Calculated minimum direct gaps for crystals of four elements

For 8 crystals of four elements we computed the minimum direct gaps with r2SCAN in VASP, and the results are collected in the table. We did not relax the structures with the same method. They had been relaxed with r2SCAN+rVV10 before these calculations. Unlike the other columns, the mean atomic mass needs no calculation. It follows from the formula.

```
crystal     structure  mean atomic mass (u)  minimum direct gap (eV)
CdGePb2O4        I4mm                 82.93                     0.84
Ge2BiSbTe5        R3m                123.78                     0.29
Au3AsSeS2          Cm                115.56                     1.24
TaSn2BiO6        Pmm2                 72.33                     1.98
W2Te2SeS         P3m1                122.32                     0.30
InGeBi3Se7       P3m1                113.93                     0.82
AgPbBrO        P4/nmm                102.74                     0.66
Sr2TaBiO6        Pmm2                 66.12                     2.56
```

There is a tendency in the table: a higher mean atomic mass mostly comes with a smaller minimum direct gap. Compare Au3AsSeS2 with AgPbBrO. Although Au3AsSeS2 has a higher mean atomic mass (115.56 u versus 102.74 u), its minimum direct gap is larger (1.24 eV versus 0.66 eV).